Values for outward shift of the neighbours and maximum shift of a host atom of 10 point defects in crystals that contain gallium come from PET-MAD-S 1.6 calculations run in UPET.

| crystal | crystal structure | defect | mean outward shift of neighbours (Å) | max. shift of a host atom (Å) |
|---|---|---|---|---|
| Sc3GaN4 | P4/mmm | Ga-on-Sc antisite (site 2 of 2), cell of 32 atoms | -0.02 | 0.03 |
| Nb6AlGa | Pm-3 | Nb-on-Ga antisite, cell of 32 atoms | 0.02 | 0.02 |
| Ga2InAs2P | Imm2 | As-on-P antisite, cell of 30 atoms | 0.06 | 0.06 |
| AlGaIn2As2P2 | Cm | P vacancy (next to 1 Al, 2 Ga and 1 In), cell of 31 atoms | 0.08 | 0.64 |
| Al5GaAs3P3 | P3m1 | As-on-P antisite (site 3 of 3), cell of 48 atoms | 0.05 | 0.06 |
| GaInAsN | R3m | In-on-As antisite, cell of 28 atoms | 0.12 | 0.21 |
| Ga5InAs6 | P31m | In-on-Ga antisite (site 2 of 2), cell of 36 atoms | 0.13 | 0.14 |
| AlGaInAs3 | P3m1 | In-on-As antisite (next to 1 Al and 3 In), cell of 24 atoms | 0.14 | 0.28 |
| GaBSb2 | P3m1 | Ga-on-Sb antisite (next to 4 B), cell of 32 atoms | -0.09 | 0.10 |
| GaRu | P4/mmm | Ru vacancy, −1.5% biaxial strain in the (001) plane, cell of 31 atoms | -0.03 | 0.04 |

A larger outward shift of the neighbours usually goes with a larger maximum shift of a host atom. Compare the Nb-on-Ga antisite in Nb6AlGa and the Ga-on-Sb antisite in GaBSb2: the outward shift of the neighbours of the Nb-on-Ga antisite in Nb6AlGa is larger (0.02 Å against -0.09 Å), while its maximum shift of a host atom is smaller (0.02 Å against 0.10 Å).